**Calculated values of lattice parameter a and formation energy across crystals of space group P-43m that contain phosphorus**

For 7 crystals of space group P-43m that contain phosphorus, we report the lattice parameter a and formation energy as obtained from calculations with WC, run in SIESTA.

```
crystal    a (Å)  formation energy (eV/atom)
Al3InP4     5.60                     −0.4915
Li4Zn4PN3   5.10                     −0.4121
AlIn3P4     5.81                     −0.2925
GaIn3P4     5.81                     −0.2330
Mg3SbAsP4   6.02                     −0.1020
Mg3As2P4    5.89                     −0.0750
Mg3Sb2P4    6.14                     −0.0555
```

A higher formation energy mostly goes together with a larger lattice parameter a in this set, with some exceptions. One departure from this trend is Li4Zn4PN3: its formation energy of −0.4121 eV/atom is higher than that of Al3InP4 (−0.4915 eV/atom), yet its lattice parameter a, 5.10 Å, is smaller than the 5.60 Å of Al3InP4. Splitting the table into the 3 crystals that contain magnesium and all others gives mean lattice parameters a of 6.02 Å and 5.58 Å, respectively.